Calculated values of density, mean nearest-neighbour distance and maximum zone-centre phonon frequency without LO shift follow for 10 crystals of space group P6_3/mmc. Method: rev-vdW-DF2. Program: VASP. Unlike the other columns, mean atomic mass is not a calculated value. It is set by the formula.

```json
[
  {"crystal": "WTe2", "mean atomic mass (u)": 146.35, "density (g/cm³)": 9.5, "mean nearest-neighbour distance (Å)": 2.74, "max. phonon at Γ, no LO shift (cm⁻¹)": 239},
  {"crystal": "InTe", "mean atomic mass (u)": 121.21, "density (g/cm³)": 5.5, "mean nearest-neighbour distance (Å)": 2.84, "max. phonon at Γ, no LO shift (cm⁻¹)": 197},
  {"crystal": "WSe2", "mean atomic mass (u)": 113.93, "density (g/cm³)": 9.2, "mean nearest-neighbour distance (Å)": 2.55, "max. phonon at Γ, no LO shift (cm⁻¹)": 300},
  {"crystal": "InSe", "mean atomic mass (u)": 96.90, "density (g/cm³)": 5.3, "mean nearest-neighbour distance (Å)": 2.67, "max. phonon at Γ, no LO shift (cm⁻¹)": 219},
  {"crystal": "WS2", "mean atomic mass (u)": 82.65, "density (g/cm³)": 7.6, "mean nearest-neighbour distance (Å)": 2.42, "max. phonon at Γ, no LO shift (cm⁻¹)": 430},
  {"crystal": "InS", "mean atomic mass (u)": 73.44, "density (g/cm³)": 4.6, "mean nearest-neighbour distance (Å)": 2.54, "max. phonon at Γ, no LO shift (cm⁻¹)": 285},
  {"crystal": "Ge", "mean atomic mass (u)": 72.63, "density (g/cm³)": 5.0, "mean nearest-neighbour distance (Å)": 2.49, "max. phonon at Γ, no LO shift (cm⁻¹)": 277},
  {"crystal": "WO2", "mean atomic mass (u)": 71.95, "density (g/cm³)": 10.3, "mean nearest-neighbour distance (Å)": 2.05, "max. phonon at Γ, no LO shift (cm⁻¹)": 709},
  {"crystal": "BAs", "mean atomic mass (u)": 42.87, "density (g/cm³)": 3.9, "mean nearest-neighbour distance (Å)": 1.96, "max. phonon at Γ, no LO shift (cm⁻¹)": 817},
  {"crystal": "SiC", "mean atomic mass (u)": 20.05, "density (g/cm³)": 2.3, "mean nearest-neighbour distance (Å)": 1.79, "max. phonon at Γ, no LO shift (cm⁻¹)": 996}
]
```

The mean nearest-neighbour distance of InTe is the largest in the set (2.84 Å). The mean nearest-neighbour distance of SiC is the smallest (1.79 Å). Crystals with a larger mean nearest-neighbour distance mostly have a lower maximum zone-centre phonon frequency without LO shift. WSe2 and Ge do not fit. With 2.55 Å against 2.49 Å, WSe2 has the larger mean nearest-neighbour distance. Its maximum zone-centre phonon frequency without LO shift, 300 cm⁻¹, is nonetheless higher than that of Ge, 277 cm⁻¹. WO2 2.05 Å, WS2 2.42 Å, WSe2 2.55 Å, WTe2 2.74 Å: one element steps down its group, and the mean nearest-neighbour distance goes up at every step.